## Calculated ionisation energy, surface energy and electron affinity for films with (11-20) faces

What follows is a table of ionisation energy, surface energy and electron affinity for 9 films with (11-20) faces, all of it calculated with PBE in GPAW.

| crystal | crystal structure | film | ionisation energy (eV) | surface energy (J/m²) | electron affinity (eV) |
|---|---|---|---|---|---|
| TlBiS2(11-20) | R-3m | 8.3 Å | 4.81 | 0.2 | 3.27 |
| SnPb2Se2S(11-20) | P3m1 | 4.3 Å | 4.69 | 0.1 | 3.29 |
| TiSiC2(11-20) | R3m | 8.0 Å | 4.23 | 1.9 | 3.56 |
| Si3GeSn2C4(11-20) | P3m1 | 3.4 Å | 4.70 | 0.8 | 3.80 |
| Pb3Te2Se(11-20) | P-3m1 | 9.1 Å | 4.80 | 0.2 | 3.82 |
| GaAuTe2(11-20) | R3m | 4.5 Å | 5.39 | 0.1 | 3.84 |
| Cd3TeSe2(11-20) | P3m1 | 9.0 Å | 5.56 | 0.2 | 4.27 |
| MgSnN2(11-20) | P3m1 | 5.2 Å | 5.11 | 1.3 | 4.82 |
| CdS(11-20) | NiAs type | 15.3 Å | 6.00 | 0.3 | 4.94 |

If I separate the 3 crystals that contain selenium from the others, their mean surface energy comes to 0.2 J/m², compared with 0.8 J/m². I looked for a link between the electron affinity and the surface energy in these crystals and did not find a clear one.